The table lists the formation energy and volume per atom of 9 crystals that contain yttrium, which we calculate with PBEsol in VASP 6.6.1. Unlike the other columns, the mean atomic mass results from the formula alone.

```
crystal    structure  formation energy (eV/atom)  volume per atom (Å³)  mean atomic mass (u)
LuY3Al2O9       P31m                      -3.345                12.417                  42.6
Lu2YTiO6         R32                      -3.302                13.217                  58.3
Y8Te3SO8      P4/mmm                      -3.082                18.079                  62.7
NaYGe2O6      P4/mmm                      -2.223                10.386                  35.3
Y3Sc4InN8       Pmmm                      -1.655                12.612                  42.1
YAuO3            R32                      -1.598                13.720                  66.8
YAl2InN4        Pmmm                      -0.779                11.290                  39.2
YCo3NiB       P6/mmm                      -0.362                11.725                  55.9
Y6Fe3Cu          P-3                       0.098                21.428                  76.5
```

Among the crystals, Y6Fe3Cu reaches the largest volume per atom with 21.428 Å³, while NaYGe2O6 shows the smallest volume per atom with 10.386 Å³. Crystals with a higher mean atomic mass mostly have a larger volume per atom as well. A comparison of YCo3NiB and Y3Sc4InN8 runs against this tendency. YCo3NiB has the higher mean atomic mass of the two (55.9 u against 42.1 u), while its volume per atom (11.725 Å³) is smaller than that of Y3Sc4InN8 (12.612 Å³).

These calculations do not show whether all of these crystals can be made, and some of them exist only on paper.